Using r2SCAN+D3(BJ) in VASP, we calculated the elastic constant C13, volume per atom, elastic constant C33 and elastic constant C12 of 11 crystals of two elements, and the results are listed below.

```
crystal  structure  C13 (GPa)  volume per atom (Å³)  C33 (GPa)  C12 (GPa)
HfSe2    CdI2 type          8                  25.1      37.47       25.0
NbTe2     P6_3/mmc         12                  27.1      53.90       29.4
SnS2          R-3m         11                  23.0      29.66       33.5
AuBr      P4_2/ncm         14                  27.5      21.86       18.9
MgCl2    CdI2 type          8                  21.8      27.55       20.4
WSe2           R3m         14                  20.6      48.46       43.1
Sb4Se3        R-3m         26                  28.3      31.81       27.8
Se2C        rutile          5                  30.6       8.03        4.2
SnSe2    CdI2 type         13                  26.3      28.31       29.8
CdSe     NiAs type         53                  22.9     127.55       61.7
PBr3          P6_3          6                  33.4       9.47        3.7
```

- For volume per atom, the extremes are PBr3 (33.4 Å³), with the largest value, and WSe2 (20.6 Å³), with the smallest value.
- A higher elastic constant C12 mostly comes with a smaller volume per atom in this table, though not in every case.
- Counterexample: SnSe2, elastic constant C12 29.8 GPa, volume per atom 26.3 Å³, against MgCl2, elastic constant C12 20.4 GPa, volume per atom 21.8 Å³. The elastic constant C12 is higher for SnSe2, the volume per atom larger.